## Computed minimum direct gap, density and effective hole mass for crystals that contain aluminium

Using VASP at the LAK level, the minimum direct gap, density and effective hole mass were worked out for 20 crystals that contain aluminium, as the table shows.

| crystal | minimum direct gap (eV) | density (g/cm³) | hole mass (mₑ) |
|---|---|---|---|
| GaAlSb2 (P-4m2) | 0.850 | 4.60 | 0.1 |
| AlGaIn4N6 (P3) | 1.000 | 6.18 | 0.4 |
| AlAs (Pa-3) | 1.021 | 3.87 | 0.2 |
| Al2SbP (P-4m2) | 1.246 | 3.38 | 0.3 |
| AlBSbP (P3m1) | 1.594 | 3.95 | 0.3 |
| YAlIn2N4 (Cm) | 1.598 | 5.47 | 1.5 |
| InAlN2 (P3m1) | 1.625 | 5.32 | 0.5 |
| Al2In3P5 (I-4m2) | 2.050 | 3.80 | 0.3 |
| Al5AsP4 (I-4m2) | 2.391 | 2.60 | 0.4 |
| AlAs (wurtzite) | 2.492 | 3.59 | 0.3 |
| Al6P5N (P31m) | 2.545 | 2.46 | 0.5 |
| Sc3AlN4 (P-43m) | 2.998 | 3.29 | 2.0 |
| Ga3AlN4 (P-43m) | 3.046 | 5.31 | 0.5 |
| BaHfAl2O6 (P4/mmm) | 3.055 | 7.30 | 2.1 |
| AlCuO2 (R-3m) | 3.061 | 5.00 | 2.8 |
| YAl2GaN4 (Cm) | 3.405 | 4.37 | 1.7 |
| ScAl2B3N6 (P31m) | 4.284 | 3.31 | 1.6 |
| Lu2NbAlO7 (Cm) | 4.390 | 6.05 | 3.5 |
| La2LuAlO6 (C2/m) | 4.499 | 7.30 | 1.4 |
| Al2BN3 (P3m1) | 5.248 | 3.26 | 0.8 |

At one end of the range was Lu2NbAlO7, with an effective hole mass of 3.5 mₑ. At the other was GaAlSb2, with 0.1 mₑ. Broadly, the crystals with the larger effective hole masses were also those with the larger minimum direct gaps. One exception was BaHfAl2O6 compared with Al2BN3. Its effective hole mass was larger, at 2.1 mₑ versus 0.8 mₑ, but its minimum direct gap, at 3.055 eV, was smaller than the 5.248 eV of Al2BN3. The 4 crystals that contain oxygen had a mean effective hole mass of 2.5 mₑ, the rest one of 0.7 mₑ. Calculations of this kind did not show whether all of these crystals could actually be made, and some of them existed only on paper.